## Crystals of space group P4/mmm and their calculated net spin moment per atom, density, formation energy and volume per atom

For this part of the work we calculated the net spin moment per atom, density, formation energy and volume per atom of 8 crystals of space group P4/mmm, using PBEsol as implemented in Quantum ESPRESSO, and the results are collected in the table below.

```
crystal    net moment per atom (μB)  density (g/cm³)  formation energy (eV/atom)  volume per atom (Å³)
MgCoPb2O4                       0.1            8.188                     -1.0596                 14.24
Sc2V2CoCu                       0.1            5.874                      0.0096                 14.81
Al2CoNi                         0.1            6.192                     -0.6046                 11.50
HfVGe2                          0.2            8.878                     -0.1913                 17.52
BaMnAu2                         1.1           11.152                     -0.1562                 21.82
GaFe2Au                         1.2           11.738                      0.0377                 13.38
Fe6CoPt5                        1.7           14.597                     -0.1726                 12.98
MnFe3                           1.8            8.561                      0.0464                 10.79
```

Looking across the table, the formation energy and the net spin moment per atom mostly move together, so that a higher formation energy usually comes with a larger net spin moment per atom. The comparison between Sc2V2CoCu and HfVGe2 runs the other way. Although the formation energy of Sc2V2CoCu is higher, at 0.0096 eV/atom against -0.1913 eV/atom, its net spin moment per atom is smaller, at 0.1 μB against 0.2 μB. Of all the entries, MnFe3 shows the highest formation energy, namely 0.0464 eV/atom, and MgCoPb2O4 the lowest, namely -1.0596 eV/atom.